We calculated the maximum gap near the Fermi level and maximum atomic spin moment of 8 point defects in crystals that contain zirconium with HSE06. The runs were done in the unnamed code. The table below collects the results. The crystal structures were relaxed beforehand with r2SCAN.

| crystal | crystal structure | defect | max. gap near the Fermi level (eV) | max. spin moment of an atom (μB) |
|---|---|---|---|---|
| Ba4Zr3SnO12 | P4/mmm | Zr vacancy (site 1 of 2), cell of 39 atoms | 2.299 | 0.636 |
| ZrHf2Ni4Sb4 | I-42m | Co-doped, cell of 44 atoms | 0.787 | 1.254 |
| ZrHf3O8 | Pmm2 | Hf vacancy (site 1 of 2), cell of 23 atoms | 3.044 | 0.788 |
| ZrSiO4 | I4_1/a | B-doped, cell of 60 atoms | 4.789 | 0.194 |
| Ba4Zr3O10 | I4/mmm | Cs-doped, cell of 34 atoms | 3.775 | 0.467 |
| ZrO2 | Pca2_1 | 25% Ca | 2.975 | 0.667 |
| Zr3TiO8 | P-43m | 6.25% N | 3.748 | 0.552 |
| Zr3Hf3N4O6 | Cm | Zr vacancy (site 3 of 3), cell of 31 atoms | 1.668 | 1.163 |

A larger maximum atomic spin moment usually goes with a smaller maximum gap near the Fermi level in this set. The Hf vacancy in ZrHf3O8 and the Zr vacancy in Ba4Zr3SnO12 form an exception. The Hf vacancy in ZrHf3O8 leads in maximum atomic spin moment, with 0.788 μB against 0.636 μB. Its maximum gap near the Fermi level is larger nonetheless, with 3.044 eV against 2.299 eV. For the 3 crystals that contain hafnium, the maximum atomic spin moment averages 1.068 μB. For the others, it averages 0.503 μB. The maximum atomic spin moment spans from 0.194 μB for B-doped ZrSiO4 to 1.254 μB for Co-doped ZrHf2Ni4Sb4.